Table of volume per atom, maximum zone-centre phonon frequency without LO shift and shear modulus for crystals of space group Amm2

All 12 crystals of space group Amm2 in the table were calculated in UPET with PET-OMAD-S, and the volume per atom, maximum zone-centre phonon frequency without LO shift and shear modulus given are the resulting values.

```
crystal,volume per atom (Å³),"max. phonon at Γ, no LO shift (cm⁻¹)",shear modulus (GPa)
Ta3Nb2N5,10.7,562.41,197.07
WMoSi3Ge,13.7,395.30,156.20
TaW3N4,10.2,551.66,142.45
ZrTi2WN2,12.8,679.75,125.74
TiVSi4,13.3,470.27,90.89
IrMoO5,12.9,893.11,81.40
RbBC7,13.7,1475.35,65.20
Al4BiP3,22.8,428.96,31.61
Y3Mg3CuAg2,21.9,283.26,20.37
Ca2AgGe,24.9,197.80,18.31
Cu3Au3Bi2,18.2,196.14,14.57
Mg7HgTe2Se6,28.1,298.53,12.41
```

Of all the entries, Mg7HgTe2Se6 comes out with the largest volume per atom (28.1 Å³) and TaW3N4 with the smallest volume per atom (10.2 Å³). Broadly speaking, crystals whose volume per atom is larger mostly have a lower shear modulus. One exception is WMoSi3Ge against IrMoO5: WMoSi3Ge has the larger volume per atom (13.7 Å³ against 12.9 Å³), yet its shear modulus is higher, at 156.20 GPa compared with 81.40 GPa. The 3 crystals that contain nitrogen have a mean volume per atom of 11.2 Å³, compared with 18.8 Å³ for the rest.